In this example, CP2K 2026.2 and PBE were used to calculate the band gap and ionisation energy for 12 films that contain aluminium, and the results are collected in the table below. Before these calculations, the crystal structures had been relaxed with PBEsol.

| crystal | crystal structure | film | band gap (eV) | ionisation energy (eV) |
|---|---|---|---|---|
| Al2O3(100) | C2/m | 5.7 Å | 4.296 | 7.166 |
| Al2InAsP2(11-20) | P3m1 | 4.0 Å | 2.077 | 5.893 |
| AlGa2N3(010) | Imm2 | 18.9 Å | 2.146 | 5.848 |
| Al2SbAs(11-20) | P3m1 | 4.2 Å | 1.706 | 5.550 |
| AlGaPN(11-20) | P3m1 | 7.0 Å | 1.148 | 5.415 |
| AlIn3N4(11-20) | P3m1 | 5.1 Å | 0.498 | 5.152 |
| GaAlAs2(11-20) | R3m | 16.1 Å | 0.934 | 5.131 |
| AlBN2(100) | Pmn2_1 | 12.7 Å | 2.886 | 5.086 |
| Al5Sb2P3(100) | I-4m2 | 8.1 Å | 0.612 | 5.018 |
| Al2PN(11-20) | R3m | 10.3 Å | 0.786 | 4.988 |
| AlGaInAs3(010) | Imm2 | 6.2 Å | 0.213 | 4.856 |
| Sc5Al3In2N10(11-20) | – | 8 Å, In at the surface | 0.300 | 3.620 |

A quick scan shows that the band gap ranges from 0.213 eV for AlGaInAs3(010) up to 4.296 eV for Al2O3(100). One trend stands out: when the ionisation energy is higher, the band gap is in most cases larger too. Not every pair follows it. Compare Al2SbAs(11-20) and AlBN2(100): the ionisation energy of Al2SbAs(11-20) is 5.550 eV, that of AlBN2(100) is 5.086 eV, but for the band gap we find 1.706 eV for Al2SbAs(11-20) and 2.886 eV for AlBN2(100), so the band gap of Al2SbAs(11-20) is smaller.